## Computed electron affinity and band gap of films with (110) faces

The table below lists the electron affinity and band gap of 11 films with (110) faces, calculated with HSE03 in VASP. Atomic positions and cells were taken from a prior relaxation with PBE.

```
crystal         crystal structure    film  electron affinity (eV)  band gap (eV)
InSb(110)             zinc blende  14.1 Å                    3.98           0.81
AlN(110)              zinc blende   6.2 Å                    3.04           3.41
TiS2(110)                  Pca2_1  12.7 Å                    4.61           1.24
CsRbClF(110)                 P4mm   6.3 Å                    1.08           5.54
CdBiS2Br(110)                C2/m   7.8 Å                    4.06           2.67
YScN2(110)                 P4/mmm   9.5 Å                    2.68           0.93
MgO(110)                rock salt  22.5 Å                    2.36           3.24
RbKIBr(110)                P4/mmm  10.6 Å                    1.58           4.78
Sb4Te3Se3(110)               C2/m  14.0 Å                    4.32           0.87
ZnGeP2(110)                 I-42d   5.8 Å                    5.02           0.74
GaSb(110)             zinc blende  13.2 Å                    3.90           0.86
```

No crystal here exceeds CsRbClF(110) in band gap, and none falls below ZnGeP2(110), whose value of 0.74 eV compares with 5.54 eV for CsRbClF(110). As a rule, though with exceptions, a crystal whose electron affinity is larger has a smaller band gap. Compare TiS2(110) with InSb(110). The former has the larger electron affinity, 4.61 eV against 3.98 eV, but its band gap is larger, 1.24 eV against 0.81 eV. A mean band gap of 0.85 eV is found for the 3 crystals that contain antimony, compared with 2.82 eV for all other entries.